## A table of minimum optical phonon frequency, maximum zone-centre phonon frequency without LO shift and mean nearest-neighbour distance for crystals of space group R32 that contain oxygen

Here we collect the minimum optical phonon frequency, maximum zone-centre phonon frequency without LO shift and mean nearest-neighbour distance of 14 crystals of space group R32 that contain oxygen. Every value was calculated with SevenNet-0, using SevenNet 0.13.0.

| crystal | min. optical phonon at Γ (cm⁻¹) | max. phonon at Γ, no LO shift (cm⁻¹) | mean nearest-neighbour distance (Å) |
|---|---|---|---|
| ZnSiO3 | 72.97 | 793 | 1.8537 |
| LuScAl2O6 | −197.81 | 747 | 1.9403 |
| LuAl2BiO6 | −110.92 | 730 | 1.9835 |
| SrAl2PbO6 | −131.02 | 687 | 2.0115 |
| LaSc2FeO6 | −196.42 | 664 | 2.0202 |
| YGa2InO6 | −155.50 | 634 | 2.0282 |
| NaLiNb2O6 | −200.18 | 861 | 2.0525 |
| InFeO3 | 121.98 | 581 | 2.0824 |
| KLiTa2O6 | −166.57 | 912 | 2.0970 |
| KLiNb2O6 | −216.47 | 861 | 2.1061 |
| RbLiNb2O6 | −233.63 | 844 | 2.1347 |
| YScO3 | 152.71 | 592 | 2.1720 |
| CsLiNb2O6 | −263.87 | 813 | 2.1847 |
| LuYO3 | 119.33 | 576 | 2.2193 |

Sorting by mean nearest-neighbour distance leaves the minimum optical phonon frequency scattered without a clear pattern. The series NaLiNb2O6 2.0525 Å, KLiNb2O6 2.1061 Å, RbLiNb2O6 2.1347 Å, CsLiNb2O6 2.1847 Å changes only one element, each time to the next one down the group, and the mean nearest-neighbour distance goes up every time. With mean nearest-neighbour distance values of 2.1720 Å and 2.1847 Å, YScO3 and CsLiNb2O6 are hard to tell apart, but their minimum optical phonon frequency of 152.71 cm⁻¹ and −263.87 cm⁻¹ sets them clearly apart. If you see a negative frequency in this phonon table, read it as an imaginary frequency. It means the structure cannot stay stable in this form.